The surface energy and mean nearest-neighbour distance of films with (001) faces that contain oxygen

The following table gives the surface energy and mean nearest-neighbour distance of 8 films with (001) faces that contain oxygen. Every value in it was calculated with SevenNet-l3i5 in SevenNet 0.13.0.

| crystal | crystal structure | film | surface energy (J/m²) | mean nearest-neighbour distance (Å) |
|---|---|---|---|---|
| HfSiO4(001) | P2_1/c | 5.0 Å | 1.0 | 1.7696 |
| TiO2(001) | C2/m | 12.5 Å | 0.4 | 1.8673 |
| NbNO(001) | P2_1/c | 10.2 Å | 1.2 | 1.9504 |
| YNbO4(001) | P2/c | 10.5 Å | 0.8 | 1.9713 |
| ZrO2(001) | P2_1/c | 7.8 Å | 1.1 | 2.0195 |
| SnO2(001) | Fd-3m | 4.5 Å | 0.8 | 2.0686 |
| NiO(001) | rock salt | 6.3 Å | 1.3 | 2.0882 |
| LiInO2(001) | I4_1/amd | 9.3 Å | 0.7 | 2.1860 |

A plot of surface energy against mean nearest-neighbour distance for these crystals would show no clear trend. I find the largest mean nearest-neighbour distance for LiInO2(001), at 2.1860 Å, and the smallest for HfSiO4(001), at 1.7696 Å.